**Band gaps of crystals of space group Imm2**

For this part of the report, 8 crystals of space group Imm2 were calculated with r2SCAN+rVV10 in VASP, and their band gaps are given in the table. The crystal structures used here had been relaxed beforehand with PBE+D3(BJ). No calculation was needed for the mean atomic mass, as it was obtained from the formula of each crystal.

| crystal | mean atomic mass (u) | band gap (eV) |
|---|---|---|
| GaB3P2N2 | 24 | 1.54 |
| TaMo3S8 | 60 | 0.00 |
| WMo3Se8 | 92 | 0.86 |
| ScB3N4 | 17 | 0.00 |
| AlB3P2N2 | 19 | 1.29 |
| InB3P2N2 | 30 | 0.51 |
| NbMo3S8 | 53 | 0.00 |
| Mo3SnS8 | 55 | 0.00 |

In the series AlB3P2N2 1.29 eV, GaB3P2N2 1.54 eV, InB3P2N2 0.51 eV, only one element changed, moving down a group of the periodic table, but the band gap did not change in one direction throughout. Sorting the crystals by band gap did not bring them into any recognisable order of mean atomic mass. These calculations did not show whether all of these crystals can actually be made, and some of them exist only on paper.